Zirconium-doped crystals compared by maximum gap near the Fermi level and distance to the site's neighbours

Below are the maximum gap near the Fermi level and distance to the site's neighbours of 11 zirconium-doped crystals. Each value comes from a PBEsol calculation carried out in Quantum ESPRESSO.

```json
[
  {"crystal": "RbYF4", "crystal structure": "R-3m", "defect": "Zr-doped, cell of 24 atoms", "max. gap near the Fermi level (eV)": 6.49, "mean distance to neighbours (Å)": 2.25},
  {"crystal": "YAlO3", "crystal structure": "Imma", "defect": "Zr-doped, cell of 40 atoms", "max. gap near the Fermi level (eV)": 3.91, "mean distance to neighbours (Å)": 2.23},
  {"crystal": "HfTi2O6", "crystal structure": "C2", "defect": "Zr-doped, cell of 36 atoms", "max. gap near the Fermi level (eV)": 3.83, "mean distance to neighbours (Å)": 1.95},
  {"crystal": "LaYO3", "crystal structure": "P3m1", "defect": "Zr-doped, cell of 30 atoms", "max. gap near the Fermi level (eV)": 3.77, "mean distance to neighbours (Å)": 2.05},
  {"crystal": "HfTiO4", "crystal structure": "P2_1/m", "defect": "Zr-doped, cell of 24 atoms", "max. gap near the Fermi level (eV)": 3.48, "mean distance to neighbours (Å)": 2.02},
  {"crystal": "Sr2HfTiO6", "crystal structure": "I4/m", "defect": "Zr-doped, cell of 40 atoms", "max. gap near the Fermi level (eV)": 2.90, "mean distance to neighbours (Å)": 2.06},
  {"crystal": "Ba2HfTiO6", "crystal structure": "Fm-3m", "defect": "Zr-doped, cell of 40 atoms", "max. gap near the Fermi level (eV)": 2.44, "mean distance to neighbours (Å)": 2.09},
  {"crystal": "BaTiO3", "crystal structure": "R3m", "defect": "Zr-doped, +1% biaxial strain in the (0001) plane, cell of 35 atoms", "max. gap near the Fermi level (eV)": 2.39, "mean distance to neighbours (Å)": 2.05},
  {"crystal": "SrTiO3", "crystal structure": "cubic perovskite", "defect": "Zr-doped, cell of 40 atoms", "max. gap near the Fermi level (eV)": 1.90, "mean distance to neighbours (Å)": 2.03},
  {"crystal": "Sc3In2N5", "crystal structure": "C2/m", "defect": "Zr-doped, cell of 30 atoms", "max. gap near the Fermi level (eV)": 1.01, "mean distance to neighbours (Å)": 2.24},
  {"crystal": "Sc2InN3", "crystal structure": "I4/mmm", "defect": "Zr-doped, cell of 30 atoms", "max. gap near the Fermi level (eV)": 0.36, "mean distance to neighbours (Å)": 2.24}
]
```

Of the crystals in the table, Zr-doped RbYF4 has the largest distance to the site's neighbours, at 2.25 Å, while Zr-doped HfTi2O6 has the smallest, at 1.95 Å. Knowing the distance to the site's neighbours of one of these crystals tells us little about its maximum gap near the Fermi level. The mean distance to the site's neighbours is 2.06 Å for the 8 crystals that contain oxygen and 2.24 Å for those that do not.